Crystals of two elements: densities of states near the Fermi level

The values in the following table are the densities of states near the Fermi level of 9 crystals of two elements. I obtained them from RPBE calculations carried out in GPAW 26.7.0. The structures used here had been relaxed beforehand with PBEsol, not with the method of the calculations themselves. I did not calculate the mean atomic mass: it follows from the formula alone.

```
crystal  structure  mean atomic mass (u)  DOS within 0.2 eV of the Fermi level (states/eV per atom)
V2O5        I4/mmm                    26                                                      0.290
MnO2      P4_2/mnm                    29                                                      0.159
CuO       P4_2/mmc                    40                                                      0.560
Al4Mo         Immm                    41                                                      0.455
Zr2Ni       I4/mcm                    80                                                      1.023
Zr3Ga2      P4/mbm                    83                                                      1.078
HfNb3         P2/m                   114                                                      1.403
YPt           Pnma                   142                                                      0.572
PtRh        P4/mmm                   149                                                      1.699
```

On the whole, the density of states near the Fermi level is higher where the mean atomic mass is higher. Compare YPt and Zr3Ga2. Although the mean atomic mass of YPt (142 u) is higher than that of Zr3Ga2 (83 u), the density of states near the Fermi level of YPt (0.572 states/eV per atom) is lower than that of Zr3Ga2 (1.078 states/eV per atom). A mean density of states near the Fermi level of 0.336 states/eV per atom for the 3 crystals that contain oxygen stands against a mean of 1.038 states/eV per atom for all others.